**Change in volume per atom and maximum gap near the Fermi level of point defects in crystals that contain aluminium**

Here we look at 11 point defects in crystals that contain aluminium. For each one, the table gives the change in volume per atom and maximum gap near the Fermi level, calculated with PBE+D3 using CP2K 2026.2.

| crystal | crystal structure | defect | change in volume (%) | max. gap near the Fermi level (eV) |
|---|---|---|---|---|
| AlGa2Sb2As | Imm2 | Si-doped, cell of 30 atoms | −1.989 | 0.235 |
| NaAlAsI | Fmmm | 12.5% Se, +1% biaxial strain in the (010) plane | −1.068 | 1.129 |
| Al2GaAs3 | I-4m2 | 16.7% S | −0.636 | 0.938 |
| Al2Se2BrCl | Pmm2 | S-doped, −1.2% biaxial strain in the (001) plane, cell of 24 atoms | 0.038 | 1.065 |
| Al3Ga2As5 | R3m | Si-doped, cell of 30 atoms | 0.038 | 0.571 |
| GaAlAs2 | Cm | 6.25% Se, −0.8% biaxial strain in the (100) plane | 0.311 | 0.663 |
| GaAlN2 | P3m1 | 11.1% Ge | 1.146 | 2.335 |
| Al4As3P | Pmm2 | Sn-doped, cell of 32 atoms | 1.868 | 0.944 |
| Al4AsP3 | Amm2 | 6.25% Pb | 2.418 | 1.017 |
| AlGa3O6 | R3 | 8.33% Sn | 3.318 | 2.526 |
| AlBAs2 | R3m | Si-doped, cell of 28 atoms | 3.326 | 0.356 |

The crystal with the largest maximum gap near the Fermi level is AlGa3O6 with 8.33% Sn (2.526 eV), and the one with the smallest maximum gap near the Fermi level is Si-doped AlGa2Sb2As (0.235 eV). In this table, the change in volume per atom and the maximum gap near the Fermi level do not seem to be related in any clear way.

AlGa3O6 with 8.33% Sn and Si-doped AlBAs2 have nearly the same change in volume per atom, 3.318 % and 3.326 %, but their maximum gap near the Fermi level differs clearly: 2.526 eV against 0.356 eV. Taking the mean maximum gap near the Fermi level over the 8 crystals that contain arsenic gives 0.732 eV. For the remaining crystals, the mean is 1.975 eV.